### Computed maximum atomic spin moment and maximum shift of a host atom for point defects in crystals that contain boron

The table below lists the maximum atomic spin moment and maximum shift of a host atom of 8 point defects in crystals that contain boron. All values were calculated with PBEsol in the unnamed plane-wave code.

| crystal | crystal structure | defect | max. spin moment of an atom (μB) | max. shift of a host atom (Å) |
|---|---|---|---|---|
| Fe6Ge2B | P-62m | Fe vacancy (13-fold site), cell of 26 atoms | 2.27 | 0.116 |
| EuB6 | Pm-3m | Eu vacancy, cell of 27 atoms | 6.55 | 0.010 |
| AlBN2 | Pmc2_1 | H interstitial, cell of 65 atoms | 0.13 | 0.707 |
| FeCoB | Fmmm | Co-on-Fe antisite, cell of 36 atoms | 1.85 | 0.022 |
| Co9Ge4B2 | I-42m | O interstitial, cell of 31 atoms | 0.40 | 0.377 |
| GaBO3 | R-3c | B vacancy, cell of 39 atoms | 0.74 | 0.040 |
| BaAl2B2O7 | R32 | Ba vacancy, cell of 47 atoms | 0.14 | 0.133 |
| FeCo2NiB2 | Cm | Fe vacancy, cell of 35 atoms | 1.93 | 0.083 |

In most cases, a larger maximum atomic spin moment was accompanied by a smaller maximum shift of a host atom. An exception to this tendency was the Fe vacancy in Fe6Ge2B: its maximum atomic spin moment was larger than that of the Co-on-Fe antisite in FeCoB (2.27 μB against 1.85 μB), yet its maximum shift of a host atom was larger (0.116 Å against 0.022 Å). The largest maximum shift of a host atom in the table was found for the H interstitial in AlBN2 (0.707 Å), the smallest for the Eu vacancy in EuB6 (0.010 Å).